We calculated formation energy, band gap and mean nearest-neighbour distance for 9 crystals of space group Cm that contain phosphorus with LDA, using SIESTA, and put the results in the table below. The mean atomic mass follows directly from the chemical formula, so no calculation was needed for it.

| crystal | formation energy (eV/atom) | band gap (eV) | mean nearest-neighbour distance (Å) | mean atomic mass (u) |
|---|---|---|---|---|
| In5As3P2 | -0.209 | 0.00 | 2.5695 | 86 |
| AlGa3As2P2 | -0.406 | 1.24 | 2.3762 | 56 |
| Al2Ga2PN3 | -0.954 | 0.00 | 1.9692 | 33 |
| AlGa3P4 | -0.440 | 1.35 | 2.3470 | 45 |
| AlGaIn4As3P3 | -0.271 | 0.29 | 2.4672 | 73 |
| Ga4SbAsP2 | -0.276 | 0.26 | 2.3899 | 67 |
| Ga2InP3 | -0.312 | 1.13 | 2.3761 | 58 |
| Ga5As3P2 | -0.352 | 0.93 | 2.3835 | 64 |
| Ga4Bi2AsP | -0.063 | 0.00 | 2.4752 | 100 |

The largest mean nearest-neighbour distance in the table belongs to In5As3P2, at 2.5695 Å, and the smallest to Al2Ga2PN3, at 1.9692 Å. There's a general trend here: the larger the mean nearest-neighbour distance, the higher the mean atomic mass, more or less. One exception is In5As3P2 against Ga4Bi2AsP: In5As3P2 has the larger mean nearest-neighbour distance (2.5695 Å versus 2.4752 Å), but its mean atomic mass is lower, 86 u versus 100 u. AlGaIn4As3P3 and Ga4Bi2AsP show that matching mean nearest-neighbour distance doesn't mean matching mean atomic mass: 2.4672 Å and 2.4752 Å for mean nearest-neighbour distance, but 73 u and 100 u for mean atomic mass. One thing to remember about LDA: its band gaps are usually on the small side compared with measurements.